Crystals of space group P4/mmm that contain molybdenum: density of states near the Fermi level and volume per atom

13 crystals of space group P4/mmm that contain molybdenum with their density of states near the Fermi level and volume per atom, calculated with LDA in GPAW.

```json
[
  {"crystal": "Ta3Mo", "DOS within 0.2 eV of the Fermi level (states/eV per atom)": 1.1, "volume per atom (Å³)": 16.56},
  {"crystal": "RuMo", "DOS within 0.2 eV of the Fermi level (states/eV per atom)": 1.0, "volume per atom (Å³)": 14.02},
  {"crystal": "Cu2RuMo", "DOS within 0.2 eV of the Fermi level (states/eV per atom)": 0.7, "volume per atom (Å³)": 12.60},
  {"crystal": "HfMoN2", "DOS within 0.2 eV of the Fermi level (states/eV per atom)": 0.6, "volume per atom (Å³)": 10.41},
  {"crystal": "TiMoCN", "DOS within 0.2 eV of the Fermi level (states/eV per atom)": 0.5, "volume per atom (Å³)": 9.56},
  {"crystal": "NbMo3", "DOS within 0.2 eV of the Fermi level (states/eV per atom)": 0.5, "volume per atom (Å³)": 15.44},
  {"crystal": "AlMo", "DOS within 0.2 eV of the Fermi level (states/eV per atom)": 0.7, "volume per atom (Å³)": 14.67},
  {"crystal": "TaMoCN", "DOS within 0.2 eV of the Fermi level (states/eV per atom)": 0.6, "volume per atom (Å³)": 10.17},
  {"crystal": "TaMo2", "DOS within 0.2 eV of the Fermi level (states/eV per atom)": 0.5, "volume per atom (Å³)": 15.63},
  {"crystal": "WMo2", "DOS within 0.2 eV of the Fermi level (states/eV per atom)": 0.5, "volume per atom (Å³)": 15.12},
  {"crystal": "Nb2RuMo", "DOS within 0.2 eV of the Fermi level (states/eV per atom)": 0.5, "volume per atom (Å³)": 15.49},
  {"crystal": "WMoSi4", "DOS within 0.2 eV of the Fermi level (states/eV per atom)": 0.1, "volume per atom (Å³)": 13.13},
  {"crystal": "V3Mo", "DOS within 0.2 eV of the Fermi level (states/eV per atom)": 1.4, "volume per atom (Å³)": 13.13}
]
```

Between volume per atom and density of states near the Fermi level there is no clear trend in these data. For the 3 crystals that contain nitrogen, the mean volume per atom is 10.05 Å³, compared with 14.58 Å³ for the rest.